# Crystals that contain silicon: mean nearest-neighbour distance, minimum direct gap and density

The table lists mean nearest-neighbour distance, minimum direct gap and density for 9 crystals that contain silicon, calculated with LAK in VASP 6.6.1. Unlike the other columns, the mean atomic mass comes from the formula and was not calculated.

```
crystal                mean nearest-neighbour distance (Å)  mean atomic mass (u)  minimum direct gap (eV)  density (g/cm³)
HfNiSi (half-Heusler)                                2.512                    88                      1.7              9.0
SiSn (wurtzite)                                      2.638                    73                      0.7              4.3
TiSiO4 (Cmmm)                                        1.828                    23                      1.6              4.2
Si3Ge5 (R3m)                                         2.433                    56                      1.1              4.1
SiGe (Pmma)                                          2.410                    50                      1.1              3.8
Si2Ge (Imm2)                                         2.384                    43                      1.7              3.3
Si5Sn (I-4m2)                                        2.424                    43                      0.8              3.2
Si3Ge (Fmm2)                                         2.375                    39                      0.9              2.9
ZrSiO4 (F-43m)                                       1.676                    31                      4.9              2.2
```

The density ranges from 2.2 g/cm³ for ZrSiO4 up to 9.0 g/cm³ for HfNiSi. There is a tendency for the mean nearest-neighbour distance to be larger in crystals whose density is higher. An exception appears with TiSiO4 (density 4.2 g/cm³, mean nearest-neighbour distance 1.828 Å) and Si5Sn (density 3.2 g/cm³, mean nearest-neighbour distance 2.424 Å): the crystal with the higher density, TiSiO4, has the smaller mean nearest-neighbour distance.